The table gives bulk modulus, mean nearest-neighbour distance, density and shear modulus for 13 crystals of space group Amm2, calculated with PET-OMAD-S in UPET.

| crystal | bulk modulus (GPa) | mean nearest-neighbour distance (Å) | density (g/cm³) | shear modulus (GPa) |
|---|---|---|---|---|
| PdPt5Ge3 | 195.2 | 2.49 | 15.921 | 37.64 |
| TaCuSe3 | 72.7 | 2.46 | 8.082 | 27.58 |
| Ba2HfTiO6 | 138.0 | 2.12 | 7.261 | 89.45 |
| Y2GaSn2As | 68.7 | 2.93 | 6.742 | 24.78 |
| Ba2ZrTiO6 | 132.2 | 2.12 | 6.117 | 83.17 |
| Zn7HgTe2Se6 | 56.5 | 2.47 | 5.888 | 23.99 |
| TaNbAl6 | 121.0 | 2.70 | 5.793 | 86.18 |
| Zr3HfSi8 | 127.6 | 2.56 | 5.782 | 93.24 |
| Ti2TaNbSi8 | 146.0 | 2.50 | 5.778 | 88.89 |
| Zr2HfTiSi8 | 129.5 | 2.54 | 5.609 | 93.19 |
| Zn4Te2SeS | 56.7 | 2.45 | 5.373 | 26.48 |
| La2AlSi | 58.8 | 2.86 | 5.212 | 21.46 |
| Cd4SeS3 | 57.8 | 2.54 | 5.076 | 15.61 |

Broadly, bulk modulus rises with shear modulus. Zr3HfSi8 and PdPt5Ge3 go against this tendency. The shear modulus of Zr3HfSi8 is 93.24 GPa and that of PdPt5Ge3 is 37.64 GPa, but the bulk modulus of Zr3HfSi8, 127.6 GPa, is lower than that of PdPt5Ge3, 195.2 GPa.

Mean shear modulus: 88.67 GPa for the 4 crystals that contain titanium, 39.66 GPa for the others. Shear modulus ranges from 15.61 GPa for Cd4SeS3 to 93.24 GPa for Zr3HfSi8.